Crystals that contain nickel: mean nearest-neighbour distance, net spin moment per atom and density

We look at 10 crystals that contain nickel. The table gives their mean nearest-neighbour distance, net spin moment per atom and density. The values were calculated in VASP 6.6.1 with PBE.

```
crystal        structure  mean nearest-neighbour distance (Å)  net moment per atom (μB)  density (g/cm³)
Na2NiH4Se2O10        P-1                                1.556                      0.11              3.3
Ni2CuO3           I4/mmm                                2.060                      0.55              6.7
Co2Ni2SiGe         P-6m2                                2.339                      0.12              8.2
V4Ni4Si3Pb         P-43m                                2.379                      0.33              6.8
Mn2FeCo2Ni2Cu       P4mm                                2.458                      1.64              8.2
Co2Ni4Pt            R-3m                                2.484                      0.90             11.0
MnFeNi9Pt           P3m1                                2.502                      1.00              9.9
MnFe2Ni8Pd          P4mm                                2.513                      1.20              8.8
Fe6Ni5Pt          P4/mmm                                2.527                      1.65              9.6
MnFeNiPt            P4mm                                2.560                      1.93             11.3
```

Sort the crystals by net spin moment per atom. The mean nearest-neighbour distance then mostly grows as well. So a larger net spin moment per atom tends to mean a larger mean nearest-neighbour distance. Not every pair follows the trend. Take Mn2FeCo2Ni2Cu and MnFeNi9Pt, with a net spin moment per atom of 1.64 μB and 1.00 μB. The mean nearest-neighbour distance values are 2.458 Å and 2.502 Å. So the mean nearest-neighbour distance of Mn2FeCo2Ni2Cu is smaller, against the trend. Of all the crystals, MnFeNiPt has the largest mean nearest-neighbour distance. It is 2.560 Å. At the other end stands Na2NiH4Se2O10, with 1.556 Å.